For 9 crystals of space group P-43m that contain antimony, the volume per atom, density of states near the Fermi level and density were calculated with r2SCAN in VASP. The results are given below.

```
crystal,volume per atom (Å³),DOS within 0.2 eV of the Fermi level (states/eV per atom),density (g/cm³)
In4Sb3N,29.235,0.365,5.954
Nb2Cd3Sb4,29.219,0.747,6.378
Si3Sb4,28.133,0.098,4.817
Mg3Sb2P4,25.544,0.206,3.180
Mg3Cu3Sb4,24.228,0.414,5.144
Ga4Sb3N,23.564,0.368,5.798
Al4Sb3N,23.069,0.271,4.384
Cu3Sb2P4,21.142,0.515,4.870
B3SbN4,8.446,0.357,5.166
```

Across the table, Nb2Cd3Sb4 is at the top end of the density range with 6.378 g/cm³, and Mg3Sb2P4 is at the bottom end with 3.180 g/cm³. In general, a higher density goes with a higher density of states near the Fermi level in this table. Compare In4Sb3N and Cu3Sb2P4: the density is 5.954 g/cm³ for In4Sb3N and 4.870 g/cm³ for Cu3Sb2P4, so In4Sb3N has the higher density. Its density of states near the Fermi level is nevertheless lower, at 0.365 states/eV per atom against 0.515 states/eV per atom. With density values of 4.817 g/cm³ and 4.870 g/cm³, Si3Sb4 and Cu3Sb2P4 are close in density. Their density of states near the Fermi level values, 0.098 states/eV per atom and 0.515 states/eV per atom, are not. For Al4Sb3N 4.384 g/cm³, Ga4Sb3N 5.798 g/cm³, In4Sb3N 5.954 g/cm³, where only one element changes down a group, each step gives a larger value of density.